For this table I ran UPET 0.3.1 with PET-OMAD-S on 6 boron interstitials and took their defect formation energy and maximum shift of a host atom from the output.

```
crystal	crystal structure	defect	defect formation energy (eV)	max. shift of a host atom (Å)
HfSi	Pnma	B interstitial, cell of 33 atoms	1.4	0.28
Na2Au2GePb	Cm	B interstitial, cell of 25 atoms	2.0	0.40
RuSi	CsCl type	B interstitial, cell of 33 atoms	2.9	0.41
Li2InPb	P4/mmm	B interstitial, cell of 33 atoms	2.6	0.48
WN	WC type	B interstitial, +1% biaxial strain in the (0001) plane, cell of 37 atoms	3.2	0.74
NiTe	NiAs type	B interstitial, +0.5% biaxial strain in the (0001) plane, cell of 33 atoms	2.7	1.01
```

The defect formation energy ranges from 1.4 eV for the B interstitial in HfSi up to 3.2 eV for the B interstitial in WN. As far as I can see, maximum shift of a host atom and defect formation energy tend to rise together here. Compare the B interstitial in Li2InPb with the B interstitial in RuSi. The maximum shift of a host atom of the B interstitial in Li2InPb is 0.48 Å, that of the B interstitial in RuSi 0.41 Å, but the defect formation energy of the B interstitial in Li2InPb, 2.6 eV, is lower than that of the B interstitial in RuSi, 2.9 eV.